Calculated defect formation energy and outward shift of the neighbours for point defects in crystals that contain nitrogen

The table below lists the defect formation energy and outward shift of the neighbours of 14 point defects in crystals that contain nitrogen, all calculated with PBE in VASP.

| crystal | crystal structure | defect | defect formation energy (eV) | mean outward shift of neighbours (Å) |
|---|---|---|---|---|
| Hf3CN2 | I4/mmm | Hf vacancy (next to 4 C and 2 N), cell of 29 atoms | 5.208 | 0.070 |
| Al3GaIn2N6 | P3m1 | Ga-on-In antisite (site 1 of 2), cell of 36 atoms | −1.597 | −0.151 |
| Al2GaAs2N | Imm2 | Al-on-Ga antisite, cell of 30 atoms | −0.867 | −0.113 |
| Ga5InN6 | P3m1 | N vacancy (site 5 of 6), cell of 35 atoms | 3.355 | −0.038 |
| In6P5N | C222 | In-on-P antisite (site 3 of 3), cell of 24 atoms | 2.154 | 0.132 |
| H4NF | P6_3mc | H vacancy (site 1 of 2), cell of 35 atoms | 3.173 | −0.009 |
| Zr2HfTiN4 | P4/mmm | Zr vacancy, cell of 31 atoms | 3.152 | 0.028 |
| GaIn5N6 | P3m1 | N vacancy (site 5 of 6), cell of 35 atoms | 1.520 | −0.037 |
| ScGaN2 | Pmmn | N-on-Ga antisite, cell of 32 atoms | 4.885 | 0.046 |
| Li3CoN2 | Ibam | Li vacancy (next to 1 Co, 5 Li and 4 N), cell of 23 atoms | 0.726 | −0.087 |
| Fe3N | P6_322 | Fe vacancy, cell of 23 atoms | 1.136 | 0.009 |
| Hf4CN3 | Pm-3m | N-on-C antisite, cell of 32 atoms | −1.216 | 0.025 |
| AlGa2N3 | P3m1 | Ga vacancy (site 1 of 2), cell of 23 atoms | 6.915 | 0.183 |
| Si3Ge3N8 | R-3m | Ge-on-Si antisite, cell of 28 atoms | 2.705 | 0.064 |

- On the whole, defect formation energy and outward shift of the neighbours rise together here: a higher defect formation energy usually comes with a larger outward shift of the neighbours.
- One exception is the N vacancy in Ga5InN6. Its defect formation energy is higher than that of the In-on-P antisite in In6P5N (3.355 eV against 2.154 eV), yet its outward shift of the neighbours is smaller (−0.038 Å against 0.132 Å).
- Of all entries, the Ga-on-In antisite in Al3GaIn2N6 has the smallest outward shift of the neighbours and the Ga vacancy in AlGa2N3 the largest, at −0.151 Å and 0.183 Å respectively.

These are neutral defects, and the energies assume atoms are exchanged with the pure elements.